Computed values of the density and volume per atom are given for 14 crystals of three elements. We used PBE within SIESTA.

| crystal | structure | density (g/cm³) | volume per atom (Å³) |
|---|---|---|---|
| Al4SbP3 | Cm | 2.9 | 23.1 |
| Na2BrF | Pmmn | 2.9 | 20.5 |
| MgZn3S4 | Pm-3m | 4.2 | 17.1 |
| Y3AlN4 | P-43m | 4.5 | 16.3 |
| KTlF3 | Fm-3m | 4.5 | 22.2 |
| MnZnSe2 | R3m | 4.6 | 25.1 |
| AlGaSe3 | R3c | 5.0 | 22.1 |
| TiTaAl6 | P4/mmm | 5.1 | 16.0 |
| AlIn5Sb6 | Cm | 5.2 | 35.7 |
| Co2SO | R-3m | 6.1 | 11.3 |
| Zr2HfN4 | I-42d | 6.2 | 15.9 |
| Ti3IrSi4 | Pm | 6.4 | 14.6 |
| Zr5HfN6 | P-6m2 | 8.2 | 12.1 |
| WMo2N3 | P-6m2 | 11.4 | 10.2 |

- For the 4 crystals that contain nitrogen, the density averages 7.6 g/cm³. For the others, it averages 4.7 g/cm³.
- A larger volume per atom usually goes with a lower density in this set.
- The trend does not hold for AlIn5Sb6 and MgZn3S4. AlIn5Sb6 has a volume per atom of 35.7 Å³, which is larger than the 17.1 Å³ of MgZn3S4. Its density of 5.2 g/cm³ is still higher than the 4.2 g/cm³ of MgZn3S4.
- AlIn5Sb6 is denser than MgZn3S4 despite its larger volume per atom. The reason is the mean atomic mass, which is 110.97 u for AlIn5Sb6 and 43.59 u for MgZn3S4. Since density is this mass divided by the volume per atom, the heavier atoms outweigh the extra room.